# Table of elastic constant C12 and maximum zone-centre phonon frequency without LO shift for crystals of space group R3m

For 10 crystals of space group R3m we computed the elastic constant C12 and maximum zone-centre phonon frequency without LO shift with PET-MAD-S 1.6 in UPET 0.3.1, and the results are collected in the table.

| crystal | C12 (GPa) | max. phonon at Γ, no LO shift (cm⁻¹) |
|---|---|---|
| LiPTe2 | 55 | 342.1 |
| GaB4As2N3 | 207 | 1127.6 |
| BaHfSiCl | 47 | 301.3 |
| NaAgBrF | 41 | 201.7 |
| ZrHf2PC | 67 | 506.4 |
| Hf2Mo2C3 | 151 | 665.5 |
| HgPbSeS | 57 | 193.2 |
| Ga3In2N5 | 104 | 714.2 |
| LiSbS2 | 58 | 355.7 |
| NbRe3Te4S4 | 55 | 387.5 |

The elastic constant C12 spans the range from 41 GPa for NaAgBrF to 207 GPa for GaB4As2N3. Most crystals with a higher elastic constant C12 also show a higher maximum zone-centre phonon frequency without LO shift, but this holds as a tendency rather than a rule. An example that breaks the trend is HgPbSeS, which has a higher elastic constant C12 than BaHfSiCl (57 GPa and 47 GPa) but a maximum zone-centre phonon frequency without LO shift that is lower (193.2 cm⁻¹ and 301.3 cm⁻¹).